For 9 films with (100) faces I computed the surface energy and mean nearest-neighbour distance with PET-OMat-S. The calculations were carried out in UPET 0.3.1, and the table summarizes the results.

```json
[
  {"crystal": "Hf2Ag(100)", "crystal structure": "I4/mmm", "film": "4.8 Å", "surface energy (J/m²)": 1.781, "mean nearest-neighbour distance (Å)": 2.93},
  {"crystal": "SrAl4(100)", "crystal structure": "I4/mmm", "film": "13.2 Å", "surface energy (J/m²)": 0.742, "mean nearest-neighbour distance (Å)": 2.80},
  {"crystal": "NaAg4Br5(100)", "crystal structure": "C2/m", "film": "12.0 Å", "surface energy (J/m²)": 0.132, "mean nearest-neighbour distance (Å)": 2.74},
  {"crystal": "NbAs2(100)", "crystal structure": "C2/m", "film": "12.2 Å", "surface energy (J/m²)": 1.147, "mean nearest-neighbour distance (Å)": 2.64},
  {"crystal": "Fe2As(100)", "crystal structure": "P4/nmm", "film": "7.3 Å", "surface energy (J/m²)": 1.341, "mean nearest-neighbour distance (Å)": 2.40},
  {"crystal": "Al2CuAsSe2(100)", "crystal structure": "I-4m2", "film": "3.9 Å", "surface energy (J/m²)": 0.423, "mean nearest-neighbour distance (Å)": 2.39},
  {"crystal": "Cu3Se2(100)", "crystal structure": "P-42_1m", "film": "9.4 Å", "surface energy (J/m²)": 1.002, "mean nearest-neighbour distance (Å)": 2.36},
  {"crystal": "MgFeF4(100)", "crystal structure": "Cmmm", "film": "6.7 Å", "surface energy (J/m²)": 0.538, "mean nearest-neighbour distance (Å)": 2.01},
  {"crystal": "Li2CrF6(100)", "crystal structure": "P4_2/mnm", "film": "4.6 Å", "surface energy (J/m²)": 0.755, "mean nearest-neighbour distance (Å)": 1.79}
]
```

The mean nearest-neighbour distance and the surface energy show no consistent relation across these crystals. At 1.781 J/m², the surface energy of Hf2Ag(100) is the highest in the table. The lowest surface energy, 0.132 J/m², belongs to NaAg4Br5(100).